### Computed band gap, mean nearest-neighbour distance and density for crystals that contain mercury

The table that follows reports the band gap, mean nearest-neighbour distance and density of 13 crystals that contain mercury, each calculated with PBE+D3(BJ) in SIESTA.

```
crystal	structure	band gap (eV)	mean nearest-neighbour distance (Å)	density (g/cm³)
CaLa4HgSe8	I-4	0.69	2.937	6.51
HgCdTe2	P-4m2	0.20	2.810	6.90
HgPbTeSe	R3m	0.72	2.795	6.81
CdHgTeSe	R3m	0.00	2.730	6.72
Hg2TeSe	P-4m2	0.00	2.730	7.81
CdHg4Se5	I-4m2	0.00	2.677	7.34
MgHgTeSe	Pmm2	0.67	2.669	5.79
Zn2BeHgTe4	C2	1.09	2.621	6.12
In2HgS4	spinel	0.64	2.577	5.64
CsHgF3	cubic perovskite	1.07	2.484	6.71
ZnHgS2	P6_3mc	0.64	2.382	6.16
Zn3HgS4	P-4m2	1.34	2.378	5.11
HgH4C4N2Cl2	C2/m	2.32	1.502	3.38
```

Crystals with a higher density tend to have a smaller band gap. Compare CsHgF3 with In2HgS4. The density is higher for CsHgF3 (6.71 g/cm³ against 5.64 g/cm³), but the band gap of CsHgF3 is larger (1.07 eV against 0.64 eV). The comparison of HgPbTeSe with ZnHgS2 departs from the tendency as well, since HgPbTeSe has the higher density, 6.81 g/cm³ compared with 6.16 g/cm³, while its band gap is larger, at 0.72 eV against 0.64 eV. The density of CdHgTeSe (6.72 g/cm³) is close to that of CsHgF3 (6.71 g/cm³), whereas their band gap is clearly different (0.00 eV and 1.07 eV). For the 3 crystals that contain cadmium, the mean band gap comes to 0.07 eV, against 0.92 eV for all others.